**The mean nearest-neighbour distance and surface energy of films with (110) faces from calculation**

Every value in the table below is a calculated one: UPET 0.3.1 was used with PET-OMat-S to obtain the mean nearest-neighbour distance and surface energy of 15 films with (110) faces.

| crystal | crystal structure | film | mean nearest-neighbour distance (Å) | surface energy (J/m²) |
|---|---|---|---|---|
| MgHg2(110) | I4/mmm | 11.1 Å | 2.961 | 0.25 |
| TaAlRu2(110) | Heusler | 6.5 Å | 2.630 | 2.63 |
| CoPt(110) | P4/mmm | 5.7 Å | 2.624 | 2.21 |
| MnZn(110) | CsCl type | 17.0 Å | 2.609 | 1.40 |
| WMo3(110) | P4/mmm | 4.4 Å | 2.566 | 2.75 |
| CdS(110) | zinc blende | 6.2 Å | 2.510 | 0.38 |
| NiCu(110) | P4/mmm | 8.7 Å | 2.483 | 2.04 |
| ZnSe2(110) | Pa-3 | 6.7 Å | 2.456 | 0.32 |
| RuMoSi(110) | half-Heusler | 4.1 Å | 2.378 | 2.19 |
| HfTiCN(110) | P4/mmm | 11.0 Å | 2.156 | 1.31 |
| NbN(110) | I4_1md | 6.2 Å | 2.156 | 2.58 |
| Ti4CN3(110) | P4/mmm | 10.7 Å | 2.074 | 1.19 |
| NbCr2MoN2(110) | P4mm | 6.4 Å | 1.994 | 1.69 |
| GaN(110) | zinc blende | 9.6 Å | 1.925 | 1.74 |
| NaC(110) | I4_1/acd | 4.8 Å | 1.879 | 0.39 |

Of all the crystals in the table, MgHg2(110) has the largest mean nearest-neighbour distance, at 2.961 Å, and NaC(110) the smallest mean nearest-neighbour distance, at 1.879 Å. If you compare the mean nearest-neighbour distance with the surface energy crystal by crystal, no clear trend appears.